# Calculated lattice parameter c and lattice parameter b of crystals of the NiAs type

Calculated with PBE in VASP 6.6.1, the lattice parameter c and lattice parameter b of 7 crystals of the NiAs type are collected in the table below.

\begin{tabular}{lrr}
\hline
crystal & c (Å) & b (Å) \\
\hline
CoSe & 5.217 & 6.27 \\
TiS & 6.472 & 5.64 \\
TiSi & 6.505 & 6.01 \\
HfSi & 6.649 & 6.46 \\
HfGe & 6.657 & 6.60 \\
ZrSi & 6.836 & 6.47 \\
ZrGe & 6.841 & 6.60 \\
\hline
\end{tabular}

Among these crystals, ZrGe has the largest lattice parameter c, at 6.841 Å, while CoSe has the smallest, at 5.217 Å. The lattice parameter b and the lattice parameter c tend to rise together: crystals with a larger lattice parameter b mostly show a larger lattice parameter c. An exception is CoSe against TiS: CoSe has the larger lattice parameter b of the two (6.27 Å against 5.64 Å), yet its lattice parameter c of 5.217 Å is smaller than that of TiS (6.472 Å). Down one group of the periodic table, the series TiSi 6.505 Å, ZrSi 6.836 Å, HfSi 6.649 Å shows a lattice parameter c that goes up at some steps and down at others.